Listed here are 6 gallium-doped crystals that contain antimony together with their density of states near the Fermi level and distance to the site's neighbours, which were obtained from r2SCAN calculations in VASP.

| crystal | crystal structure | defect | DOS within 0.4 eV of the Fermi level (states/eV per atom) | mean distance to neighbours (Å) |
|---|---|---|---|---|
| InAuSb2 | P3m1 | Ga-doped, cell of 36 atoms | 0.55 | 2.699 |
| BaPtSb | P-6m2 | Ga-doped, cell of 24 atoms | 0.52 | 2.468 |
| SnSb2Te2Se2 | R-3m | Ga-doped, cell of 28 atoms | 0.45 | 2.710 |
| AuSb2 | Pa-3 | Ga-doped, cell of 24 atoms | 0.36 | 2.829 |
| PtSb2 | Pa-3 | Ga-doped, cell of 24 atoms | 0.27 | 2.789 |
| NaZnSb | P4/nmm | Ga-doped, cell of 24 atoms | 0.08 | 2.775 |

At the upper end of the range of density of states near the Fermi level lies Ga-doped InAuSb2 with 0.55 states/eV per atom, and at the lower end Ga-doped NaZnSb with 0.08 states/eV per atom. There is a general tendency for the distance to the site's neighbours to be smaller where the density of states near the Fermi level is higher. This does not hold for Ga-doped AuSb2 compared with Ga-doped NaZnSb. With a higher density of states near the Fermi level, 0.36 states/eV per atom versus 0.08 states/eV per atom, Ga-doped AuSb2 nonetheless has a larger distance to the site's neighbours, 2.829 Å versus 2.775 Å.